We report here the c-axis product of resistivity and mean free path, basal-plane Drude plasma energy and density of states near the Fermi level of 10 crystals with the hcp structure, as calculated at the PBE level in FLEUR. All calculations were carried out on structures relaxed beforehand with PBEsol.

```
crystal  c-axis product of resistivity and mean free path (×10⁻¹⁶ Ω m²)  basal-plane Drude plasma energy (eV)  DOS within 0.2 eV of the Fermi level (states/eV per atom)
Fe                                                                  3.3                                  6.62                                                      1.183
Os                                                                  4.3                                  8.08                                                      0.586
Re                                                                  4.5                                  7.12                                                      0.782
Sc                                                                  5.0                                  3.21                                                      1.935
Lu                                                                  5.8                                  3.71                                                      1.625
Y                                                                   6.2                                  3.47                                                      1.942
Ag                                                                  8.7                                  9.06                                                      0.278
Zr                                                                  9.6                                  3.95                                                      0.998
Ti                                                                  9.8                                  3.92                                                      1.052
Hf                                                                 11.3                                  4.18                                                      0.783
```

At 11.3 ×10⁻¹⁶ Ω m², the c-axis product of resistivity and mean free path of Hf is the largest in the set. The smallest value, 3.3 ×10⁻¹⁶ Ω m², belongs to Fe. No clear relationship between the c-axis product of resistivity and mean free path and the basal-plane Drude plasma energy is apparent in this table.